# Crystals that contain copper: minimum direct gaps

For 14 crystals that contain copper, the minimum direct gaps were calculated in VASP with HSE06. The results are tabulated here. All structures had been relaxed with PBE+D3(BJ) prior to the calculations. Mean atomic mass is taken from the formula, not from the calculations.

| crystal | minimum direct gap (eV) | mean atomic mass (u) |
|---|---|---|
| Cu2BiSbTe4 (P2_1/m) | 1.105 | 121.0 |
| CuBiSbCl (P3m1) | 1.432 | 107.4 |
| CuI (zinc blende) | 2.659 | 95.2 |
| CuI (P3m1) | 2.849 | 95.2 |
| LiHf2CuSe5 (Cmcm) | 1.094 | 91.4 |
| GaCuBr4 (C2/m) | 1.799 | 75.5 |
| GaCuBr4 (P2/m) | 1.669 | 75.5 |
| Cu2BiSbS4 (P2_1/m) | 1.627 | 73.3 |
| CuSbS2 (Pnma) | 1.857 | 62.4 |
| YCuS2 (Pnma) | 2.196 | 54.1 |
| CuAuO4F2 (C2) | 1.875 | 45.3 |
| CuHClF (R3m) | 2.939 | 29.8 |
| AlCuF4 (Cmmm) | 2.959 | 27.8 |
| KCuH2O2 (C2) | 4.459 | 22.8 |

The largest minimum direct gap belongs to KCuH2O2, at 4.459 eV. The smallest minimum direct gap belongs to LiHf2CuSe5, at 1.094 eV. Where the mean atomic mass is higher, the minimum direct gap is usually smaller. Compare CuI (zinc blende) and Cu2BiSbS4: mean atomic mass 95.2 u against 73.3 u, minimum direct gap 2.659 eV against 1.627 eV. Despite the higher mean atomic mass, CuI (zinc blende) has the larger minimum direct gap. Averaged over the 3 crystals that contain bismuth, the minimum direct gap is 1.388 eV. Averaged over the others, it is 2.396 eV.